## Crystals that contain lead compared by maximum zone-centre phonon frequency without LO shift and mean nearest-neighbour distance

The table lists maximum zone-centre phonon frequency without LO shift and mean nearest-neighbour distance for 17 crystals that contain lead, calculated with SevenNet-l3i5 in SevenNet.

```
crystal	max. phonon at Γ, no LO shift (cm⁻¹)	mean nearest-neighbour distance (Å)
Zr3Hf3AlPb (R-3)	215.14	2.85
MgPb2SeS2 (P-3m1)	237.28	2.87
TiPbTeO2 (P4/mmm)	294.98	2.38
Ni3SnPbS2 (R-3m)	369.86	2.36
BePbSeS (Pmm2)	520.90	2.37
Sc2ZnPbO6 (P-6m2)	636.34	2.06
Sn2Pb3O7 (I4/mmm)	645.11	2.20
Sc2NbPbO6 (R32)	655.21	2.03
CaSn2PbO6 (P4mm)	676.86	2.14
Ti3SnPb2O9 (P4/mmm)	684.66	2.14
HfTi2Pb3O9 (P4/mmm)	702.23	2.15
BaZrNbPbO6 (F-43m)	725.55	2.24
HfSnPb2O6 (P4mm)	733.37	2.17
Sn2Pb4P2O13 (Imm2)	738.19	1.94
Al2SnPbO6 (R32)	750.39	2.00
ZrAl2PbO6 (P-3m1)	802.08	1.95
Hf2GePbO6 (P4/mmm)	810.59	2.22
```

Sorting by mean nearest-neighbour distance roughly reverses the order by maximum zone-centre phonon frequency without LO shift, with lower maximum zone-centre phonon frequencies without LO shift mostly among crystals of larger mean nearest-neighbour distance. An exception: Hf2GePbO6 has a larger mean nearest-neighbour distance than Sc2NbPbO6 (2.22 Å against 2.03 Å), yet its maximum zone-centre phonon frequency without LO shift is higher (810.59 cm⁻¹ against 655.21 cm⁻¹). Crystals that contain oxygen (13 in the table) average 681.20 cm⁻¹ in maximum zone-centre phonon frequency without LO shift, while the others average 335.80 cm⁻¹. The maximum zone-centre phonon frequency without LO shift ranges from 215.14 cm⁻¹ for Zr3Hf3AlPb to 810.59 cm⁻¹ for Hf2GePbO6.